Change in volume per atom, maximum atomic spin moment, maximum gap near the Fermi level and distance to the site's neighbours of point defects in crystals that contain silicon

We calculated the change in volume per atom, maximum atomic spin moment, maximum gap near the Fermi level and distance to the site's neighbours of 7 point defects in crystals that contain silicon with PBEsol, using the unnamed plane-wave code, and the results are collected in the following table.

```
crystal    crystal structure                      defect  change in volume (%)  max. spin moment of an atom (μB)  max. gap near the Fermi level (eV)  mean distance to neighbours (Å)
ZnCu2SiS4             Pmn2_1  In-doped, cell of 32 atoms                   2.7                               0.2                               0.548                            2.624
SiGe5N8                   Pm   C-doped, cell of 28 atoms                   1.2                               0.4                               0.981                            1.891
SiN2                    Pa-3  Nb-doped, cell of 48 atoms                   2.9                               0.5                               1.859                            2.077
SiO2                  rutile  Ir-doped, cell of 48 atoms                   2.3                               0.5                               3.260                            1.939
Si3N4                 P6_3/m  Ag-doped, cell of 42 atoms                   2.7                               0.6                               3.455                            2.024
ZrSiO4              I4_1/amd   H-doped, cell of 36 atoms                   0.8                               0.2                               4.109                            1.507
HfSiO4              I4_1/amd   K-doped, cell of 48 atoms                   3.5                               0.2                               4.969                            2.458
```

The data suggest that the distance to the site's neighbours is generally larger in crystals whose change in volume per atom is larger. An exception is Nb-doped SiN2: its change in volume per atom (2.9 %) is larger than that of In-doped ZnCu2SiS4 (2.7 %), yet its distance to the site's neighbours (2.077 Å) is smaller than that of In-doped ZnCu2SiS4 (2.624 Å). Of all entries, In-doped ZnCu2SiS4 shows the largest distance to the site's neighbours, 2.624 Å, and H-doped ZrSiO4 the smallest, 1.507 Å.